**Results for crystals of space group R3c: maximum zone-centre phonon frequency without LO shift and elastic constant C33**

Calculations were carried out with SevenNet at the SevenNet-l3i5+D3(BJ) level for 6 crystals of space group R3c. The maximum zone-centre phonon frequency without LO shift and elastic constant C33 obtained are listed below.

```
crystal   max. phonon at Γ, no LO shift (cm⁻¹)  C33 (GPa)
Na3AsSe3                                   225      25.05
GaInS3                                     342      97.35
ScAlO3                                     703     254.85
ZrZnO3                                     721     200.56
MgSiO3                                     809     346.17
LiTaO3                                     907     246.31
```

The elastic constant C33 ranges from 25.05 GPa for Na3AsSe3 to 346.17 GPa for MgSiO3. A higher maximum zone-centre phonon frequency without LO shift is, in most cases, accompanied by a higher elastic constant C33. A departure from this tendency is seen for ZrZnO3 and ScAlO3. Although the maximum zone-centre phonon frequency without LO shift of ZrZnO3 (721 cm⁻¹) is higher than that of ScAlO3 (703 cm⁻¹), its elastic constant C33 is lower, at 200.56 GPa against 254.85 GPa.